## Results for crystals of three elements: band gaps

The table lists band gaps for 13 crystals of three elements, calculated with rVV10 in the unnamed code. Mean atomic mass is listed for reference. It is determined by the formula and not by the calculations.

```
crystal         mean atomic mass (u)  band gap (eV)
Zr3Se5S (R3)                      78          0.332
AuHO2 (Pmn2_1)                    57          1.117
BSbN2 (P-6m2)                     40          0.000
ScBN2 (Cm)                        21          0.303
TaSi2C3 (P3m1)                    46          0.000
CdCN2 (R-3m)                      38          2.088
PtWSe4 (P2/m)                    116          0.000
B5SbN6 (P-6m2)                    22          0.000
HfSnS4 (P-3m1)                    71          0.916
TiMoS4 (C2/m)                     45          0.000
ReAsBr (P-6m2)                   114          0.000
GeSnO4 (Cmmm)                     43          0.408
CrClO (Pmmn)                      34          0.733
```

Mean atomic mass and band gap do not follow each other in any evident way here.